## Calculated effective electron mass and maximum atomic spin moment for crystals that contain manganese

Using SIESTA with PBEsol, effective electron mass and maximum atomic spin moment were calculated for 6 crystals that contain manganese. The table gives the results. Relaxation of the structures was done separately, with PBE, before the runs listed here.

```
crystal	structure	electron mass (mₑ)	max. spin moment of an atom (μB)
MgMnSe2	R3m	3.0	4.5
MnZn4S5	P3m1	2.7	4.5
LiMn2InTe4	I-42m	0.8	4.4
NaMn2InTe4	I-42m	0.9	4.4
MnCd3S4	Amm2	0.1	4.4
Mn2InCuTe4	I-42m	0.7	4.4
```

At 3.0 mₑ, the effective electron mass of MgMnSe2 is the largest in the set, while MnCd3S4 sits at the bottom with 0.1 mₑ. In general, effective electron mass and maximum atomic spin moment go up together here, with a few departures.